**Calculated Fermi velocity, density of states near the Fermi level and volume per atom for crystals of space group Cmmm**

This table gathers calculated Fermi velocity, density of states near the Fermi level and volume per atom for 7 crystals of space group Cmmm. The calculations were done in the unnamed plane-wave code with LDA.

| crystal | mean Fermi velocity (×10⁵ m/s) | DOS within 0.2 eV of the Fermi level (states/eV per atom) | volume per atom (Å³) |
|---|---|---|---|
| AlAu | 12.828 | 0.2 | 16.137 |
| Fe2NiPt | 3.775 | 0.7 | 11.820 |
| TaRe | 7.036 | 0.5 | 15.607 |
| TaW | 7.142 | 0.7 | 16.145 |
| TiW | 4.324 | 1.3 | 15.224 |
| TiTaSi2 | 4.541 | 0.5 | 14.556 |
| Te | 16.121 | 0.5 | 30.780 |

The highest Fermi velocity belongs to Te (16.121 ×10⁵ m/s). The lowest Fermi velocity belongs to Fe2NiPt (3.775 ×10⁵ m/s). Crystals with a larger volume per atom mostly have a higher Fermi velocity as well. TaW and AlAu go against this. Although TaW has the larger volume per atom of the two, 16.145 Å³ against 16.137 Å³, its Fermi velocity is lower, 7.142 ×10⁵ m/s against 12.828 ×10⁵ m/s. With volumes per atom of 16.137 Å³ and 16.145 Å³, AlAu and TaW are nearly alike in this respect, yet the Fermi velocity of AlAu is 12.828 ×10⁵ m/s and that of TaW is 7.142 ×10⁵ m/s.